With PBE in ABINIT, the lattice parameter a, density and formation energy were calculated for 9 crystals with the Heusler structure, and the table collects the results. No calculation is needed for the mean atomic mass, which follows from the formula.

```
crystal	mean atomic mass (u)	a (Å)	density (g/cm³)	formation energy (eV/atom)
TiZnPt2	126	6.259	13.63	-0.74
TiZnIr2	124	6.126	14.38	-0.69
Zn2AuPd	109	6.251	11.81	-0.38
RbK2Bi	93	8.819	3.61	-0.36
Zn2AgAu	109	6.363	11.23	-0.15
Zn2CuAu	98	6.174	11.04	-0.14
Ag2PdSn	110	6.658	9.92	-0.08
TiAl2Ag	52	6.413	5.28	-0.07
TaAgRu2	123	6.310	12.98	0.13
```

No crystal in the table exceeds the lattice parameter a of RbK2Bi (8.819 Å), and none falls below that of TiZnIr2 (6.126 Å). On the whole, the density falls as the lattice parameter a rises, though not in every case. The tendency does not hold for TaAgRu2 and Zn2CuAu: the lattice parameter a of TaAgRu2 is larger (6.310 Å against 6.174 Å), but its density, 12.98 g/cm³, is higher than that of Zn2CuAu, 11.04 g/cm³. For the 5 crystals that contain zinc, the lattice parameter a averages 6.235 Å. The remaining crystals average 7.050 Å. TiAl2Ag and TaAgRu2 have nearly the same lattice parameter a, 6.413 Å and 6.310 Å, but clearly different values of density, 5.28 g/cm³ and 12.98 g/cm³.